I calculated the density and volume per atom of 8 crystals that contain platinum with PBEsol+D3 in GPAW 26.7.0 and list the results in the table below.

```
crystal               density (g/cm³)  volume per atom (Å³)
PtTeSe (P3m1)                    10.7                  20.9
PtSe2 (CdI2 type)                10.4                  18.8
Al2Pt (antifluorite)              8.3                  16.7
PtS2 (CdI2 type)                  8.9                  16.2
Pt3Sn (Cu3Au type)               18.7                  15.6
PtMo3 (Cu3Au type)               13.6                  14.7
TiPt3 (Cu3Au type)               18.3                  14.4
MnPt3 (Cu3Au type)               18.8                  14.2
```

At the upper end of the volume per atom values lies PtTeSe with 20.9 Å³. At the lower end lies MnPt3 with 14.2 Å³. Crystals with a higher density tend to have a smaller volume per atom.

An exception: PtTeSe has a higher density than Al2Pt (10.7 g/cm³ against 8.3 g/cm³), yet its volume per atom of 20.9 Å³ is larger than the 16.7 Å³ of Al2Pt. The higher density of PtTeSe compared with Al2Pt comes from its heavier atoms, with a mean atomic mass of 134 u against 83 u. Density equals the mean atomic mass over the volume per atom, so the greater mass outweighs the larger volume per atom of PtTeSe.